Maximum atomic spin moment and minimum direct gap of crystals of three elements

Using SIESTA with PBEsol+U, the maximum atomic spin moment and minimum direct gap were calculated for 9 crystals of three elements. The table below shows what came out. Before these calculations, the crystal structures had been relaxed with PBEsol. The mean atomic mass is given for reference. It follows from the formula and is not something the calculations produce.

| crystal | mean atomic mass (u) | max. spin moment of an atom (μB) | minimum direct gap (eV) |
|---|---|---|---|
| MnSnO3 (R-3) | 44.33 | 4.5 | 0.87 |
| MnGa2O4 (spinel) | 36.91 | 4.7 | 1.87 |
| MnZnO3 (R-3) | 33.66 | 2.8 | 2.28 |
| CaMnO3 (R-3) | 28.60 | 2.8 | 2.42 |
| ZnCr2O4 (I4_1/amd) | 33.34 | 2.8 | 2.47 |
| MgCr2O4 (I4_1/amd) | 27.47 | 2.8 | 2.60 |
| MgMnO3 (R-3) | 25.45 | 2.8 | 2.64 |
| CaCr2O4 (I4_1/amd) | 29.72 | 2.8 | 2.94 |
| MnAl2O4 (spinel) | 24.70 | 4.6 | 3.27 |

The crystal with the largest minimum direct gap is MnAl2O4 (3.27 eV), and the one with the smallest minimum direct gap is MnSnO3 (0.87 eV). In this table, a higher mean atomic mass mostly comes with a smaller minimum direct gap. We should read this as a tendency, since not every pair of crystals follows it. One exception is given by CaCr2O4 and MgCr2O4, with values of mean atomic mass of 29.72 u and 27.47 u and values of minimum direct gap of 2.94 eV and 2.60 eV. Here the crystal with the higher mean atomic mass, CaCr2O4, has the larger minimum direct gap.